Each row of the table is one of 12 point defects in crystals that contain silicon, with its change in volume per atom, distance to the site's neighbours and substitution energy as obtained from PBE calculations in GPAW.

```
crystal     crystal structure                                                                defect  change in volume (%)  mean distance to neighbours (Å)  substitution energy (eV)
Cu2HgSiSe4                I-4                                            Al-doped, cell of 32 atoms                  0.31                             2.43                      -1.0
Si8GeSn                   R3m                                            Al-doped, cell of 40 atoms                 -1.12                             2.43                      -0.3
BaSi2               CdI2 type                                            Sr-doped, cell of 27 atoms                 -0.66                             3.29                       0.1
Si7Ge5                   P3m1                                             P-doped, cell of 36 atoms                 -0.39                             2.41                       0.4
SiSnC2                    R3m                                            Pb-doped, cell of 28 atoms                  3.63                             2.30                       2.6
SiGe                     Amm2   Ga-doped, −1.2% biaxial strain in the (100) plane, cell of 32 atoms                  0.18                             2.44                       0.3
Si3Ge5                   P3m1                                            Al-doped, cell of 32 atoms                  0.25                             2.46                       0.4
Si5Ge                    P3m1                                            In-doped, cell of 36 atoms                  1.21                             2.55                       1.1
Si3Ge                    P3m1  Al-doped, −1.5% biaxial strain in the (0001) plane, cell of 36 atoms                  0.51                             2.42                       0.6
Si3Ge3C2                 P3m1                                            Al-doped, cell of 32 atoms                 -0.27                             2.36                       0.4
Si3Ge4Sn                 Amm2     Al-doped, −2% biaxial strain in the (001) plane, cell of 32 atoms                 -0.52                             2.45                      -0.2
AlW2Si3                  P4mm                                            Ge-doped, cell of 24 atoms                  0.70                             2.71                       0.5
```

As a general tendency, the substitution energy and the change in volume per atom rise together: crystals whose substitution energy is higher usually have a larger change in volume per atom. This does not hold for P-doped Si7Ge5 and Al-doped Cu2HgSiSe4. Although P-doped Si7Ge5 has the higher substitution energy of the two (0.4 eV against -1.0 eV), its change in volume per atom is smaller, at -0.39 % against 0.31 %. Of the crystals in the table, Pb-doped SiSnC2 has the highest substitution energy, at 2.6 eV, and Al-doped Cu2HgSiSe4 has the lowest, at -1.0 eV.

Defect energies in this workflow are for neutral defects, where atoms are exchanged with the pure elements.